The densities of states near the Fermi level of crystals that contain oxygen

For 10 crystals that contain oxygen, the densities of states near the Fermi level were calculated with PBE in CP2K. The values are collected in the following table. The structures were taken from an earlier relaxation with LDA. The column with the mean atomic mass is derived from the formula and not from any calculation.

| crystal | structure | DOS within 0.2 eV of the Fermi level (states/eV per atom) | mean atomic mass (u) |
|---|---|---|---|
| SrCdCuO3 | Imm2 | 0.12 | 51.93 |
| SrFe2PbO6 | P4/mmm | 0.22 | 50.25 |
| WO2 | rutile | 0.30 | 71.95 |
| Sr2TiRuO6 | P4/mmm | 0.35 | 42.02 |
| TaO2 | rutile | 0.39 | 70.98 |
| Cu2SiO4 | I-42m | 0.45 | 31.31 |
| VWO4 | Cmmm | 0.56 | 49.80 |
| WTeSe3O3 | Cmm2 | 0.61 | 74.54 |
| TiIrO3 | R3c | 0.91 | 57.62 |
| Ru2SnPbO6 | P4/mmm | 0.96 | 62.40 |

The density of states near the Fermi level and the mean atomic mass show no clear relation in this table.